### Crystals of space group P4_2/mmc: calculated volume per atom, minimum optical phonon frequency and maximum zone-centre phonon frequency without LO shift

For 9 crystals of space group P4_2/mmc we collect here the volume per atom, minimum optical phonon frequency and maximum zone-centre phonon frequency without LO shift, obtained from calculations with PBEsol in GPAW 26.7.0.

| crystal | volume per atom (Å³) | min. optical phonon at Γ (cm⁻¹) | max. phonon at Γ, no LO shift (cm⁻¹) |
|---|---|---|---|
| CuS | 17.56 | 126.2 | 349 |
| SnH | 15.64 | -412.2 | 986 |
| ZrH | 12.64 | 144.7 | 1360 |
| PdO | 12.42 | 154.4 | 593 |
| PdS | 18.46 | 110.3 | 410 |
| CuO | 10.82 | 171.9 | 544 |
| PtS | 18.35 | 105.8 | 477 |
| CuSe | 20.54 | 106.3 | 256 |
| NiO | 9.62 | 215.8 | 677 |

There is a general tendency for the volume per atom to be smaller where the minimum optical phonon frequency is higher. One exception is PdS: its minimum optical phonon frequency of 110.3 cm⁻¹ is higher than that of SnH (-412.2 cm⁻¹), but its volume per atom, 18.46 Å³, is larger than the 15.64 Å³ of SnH. The volume per atom is largest for CuSe (20.54 Å³) and smallest for NiO (9.62 Å³). In phonon tables of this kind, a negative frequency should be read as an imaginary one, which tells us that the structure is not stable in this form.